Table of elastic constant C11, elastic constant C12 and mean nearest-neighbour distance for crystals that contain silver

Using VASP 6.6.1 with PBE, we computed elastic constant C11, elastic constant C12 and mean nearest-neighbour distance for 15 crystals that contain silver. The values follow.

<table>
<tr><th>crystal</th><th>C11 (GPa)</th><th>C12 (GPa)</th><th>mean nearest-neighbour distance (Å)</th></tr>
<tr><td>AlNiAgRu (F-43m)</td><td>185.5</td><td>155.8</td><td>2.6364</td></tr>
<tr><td>TiAg (CsCl type)</td><td>123.2</td><td>103.2</td><td>2.8440</td></tr>
<tr><td>TiAl2Ag (Heusler)</td><td>101.4</td><td>91.1</td><td>2.7759</td></tr>
<tr><td>GaAgO2 (P6_3/mmc)</td><td>216.8</td><td>80.7</td><td>2.0489</td></tr>
<tr><td>AgAu (P4/mmm)</td><td>163.7</td><td>80.4</td><td>2.9097</td></tr>
<tr><td>AlAgPtIr (P4mm)</td><td>283.1</td><td>80.3</td><td>2.6830</td></tr>
<tr><td>CdAg2Ge (Heusler)</td><td>65.8</td><td>74.5</td><td>2.9299</td></tr>
<tr><td>AgAuHg2 (Heusler)</td><td>69.3</td><td>73.5</td><td>2.9808</td></tr>
<tr><td>MgAg3 (Cu3Au type)</td><td>96.9</td><td>68.6</td><td>2.9423</td></tr>
<tr><td>TaAgS3 (R3c)</td><td>109.6</td><td>65.7</td><td>2.3637</td></tr>
<tr><td>GaAgSi (half-Heusler)</td><td>82.8</td><td>62.0</td><td>2.6474</td></tr>
<tr><td>AgHg (CsCl type)</td><td>61.4</td><td>61.8</td><td>2.9881</td></tr>
<tr><td>NaAgCl2 (R-3m)</td><td>44.4</td><td>26.9</td><td>2.8198</td></tr>
<tr><td>RbAg3O2 (P-3m1)</td><td>27.5</td><td>16.4</td><td>2.3434</td></tr>
<tr><td>Rb3K3Ag2O2 (P-4m2)</td><td>31.9</td><td>7.2</td><td>2.9749</td></tr>
</table>

Broadly, a crystal with a higher elastic constant C12 also has a higher elastic constant C11. An exception: TiAg has the higher elastic constant C12 (103.2 GPa against 80.3 GPa for AlAgPtIr) but a lower elastic constant C11 (123.2 GPa against 283.1 GPa). For the 3 entries that contain aluminium, the mean elastic constant C11 comes to 190.0 GPa, compared with 91.1 GPa for the rest.